Computed values of substitution energy, distance to the site's neighbours and gap between filled and empty levels across lithium-doped crystals that contain oxygen

The table below lists the substitution energy, distance to the site's neighbours and gap between filled and empty levels of 10 lithium-doped crystals that contain oxygen, calculated with r2SCAN in VASP.

```
crystal    crystal structure                      defect  substitution energy (eV)  mean distance to neighbours (Å)  gap between filled and empty levels (eV)
AlCuO2                  R-3m  Li-doped, cell of 28 atoms                    -1.927                           1.8522                                       2.4
Na3ClO                 Pm-3m  Li-doped, cell of 40 atoms                    -0.517                           1.9162                                       2.8
Na3BiO4                 P2/c  Li-doped, cell of 32 atoms                    -0.242                           2.3489                                       1.6
Na2MoO4               spinel  Li-doped, cell of 28 atoms                    -0.052                           2.2651                                       4.8
Mg3ZnO4                Pm-3m  Li-doped, cell of 32 atoms                    -0.026                           2.1374                                       0.0
NaLaTi2O6              I-42m  Li-doped, cell of 40 atoms                     0.283                           2.7278                                       2.5
Mg2Zn3O5                 R3m  Li-doped, cell of 30 atoms                     0.944                           1.9958                                       0.0
MgZn3O4                 P3m1  Li-doped, cell of 32 atoms                     3.479                           1.9818                                       0.0
MgZn2O3                 P3m1  Li-doped, cell of 36 atoms                     3.663                           1.9853                                       0.0
MgO                rock salt  Li-doped, cell of 32 atoms                     3.803                           2.1424                                       0.0
```

Crystals with a larger gap between filled and empty levels tend to have a lower substitution energy, although the relation is not strict. Not every pair follows the trend, however. Li-doped Na2MoO4 has a larger gap between filled and empty levels than Li-doped AlCuO2, with 4.8 eV compared with 2.4 eV, but its substitution energy of -0.052 eV is higher than the -1.927 eV of Li-doped AlCuO2. The comparison of Li-doped NaLaTi2O6 with Li-doped Na3BiO4 gives a further counterexample. Here Li-doped NaLaTi2O6 has the larger gap between filled and empty levels (2.5 eV versus 1.6 eV), and its substitution energy, at 0.283 eV, is nevertheless higher than the value of -0.242 eV for Li-doped Na3BiO4.

All defects are treated as neutral, and their energies refer to atoms exchanged with the pure elements.